We calculated maximum gap near the Fermi level and distance to the site's neighbours for 18 point defects in crystals that contain titanium with PBE. VASP was used for all runs. The results are listed below.

| crystal | crystal structure | defect | max. gap near the Fermi level (eV) | mean distance to neighbours (Å) |
|---|---|---|---|---|
| PbTiO3 | P4mm | 25% Ta | 2.20 | 1.884 |
| TiSiO4 | I4_1md | 25% V | 0.56 | 1.936 |
| KLaTi2O6 | Amm2 | N-doped, cell of 30 atoms | 1.41 | 1.970 |
| HfTi3O8 | P-4m2 | 16.7% Nb | 2.22 | 1.999 |
| BaSrTi2O6 | I4mm | Sb-doped, cell of 30 atoms | 2.06 | 1.999 |
| HfTiGe2O8 | I-4m2 | Sb-doped, cell of 24 atoms | 0.98 | 2.002 |
| HfTiPb2O6 | Amm2 | Nb-doped, cell of 40 atoms | 2.52 | 2.025 |
| TiSiC2 | P3m1 | Al-doped, cell of 48 atoms | 0.42 | 2.038 |
| ZrTi2Pb3O9 | Pmm2 | 5.56% N | 2.11 | 2.083 |
| TiO2 | P4_2/mnm | Zr-doped, cell of 24 atoms | 1.99 | 2.091 |
| ZrTi3O8 | P2/m | N-doped, cell of 24 atoms | 1.08 | 2.098 |
| Ba2HfTiO6 | Amm2 | 8.33% N | 1.79 | 2.098 |
| Zr2HfTiO8 | I-42m | Y-doped, cell of 24 atoms | 3.33 | 2.255 |
| ZrTiO4 | P2_1 | Bi-doped, cell of 24 atoms | 1.88 | 2.305 |
| Zr2TiGeO8 | Pmmm | 16.7% La | 1.74 | 2.324 |
| ZrTiPb2O6 | P4mm | 8.33% Cl | 2.63 | 2.563 |
| TiPtGe | half-Heusler | Ir-doped, cell of 24 atoms | 0.82 | 2.566 |
| K2TiF6 | P-3m1 | Tl-doped, cell of 27 atoms | 3.99 | 3.021 |

The maximum gap near the Fermi level ranges from 0.42 eV for Al-doped TiSiC2 to 3.99 eV for Tl-doped K2TiF6. Knowing the distance to the site's neighbours of a crystal here says little about its maximum gap near the Fermi level. Sb-doped BaSrTi2O6 and Al-doped TiSiC2 are close in distance to the site's neighbours (1.999 Å, 2.038 Å) but not in maximum gap near the Fermi level (2.06 eV, 0.42 eV). Of the crystals listed, 3 contain germanium. Their mean maximum gap near the Fermi level is 1.18 eV, against 2.01 eV for the others.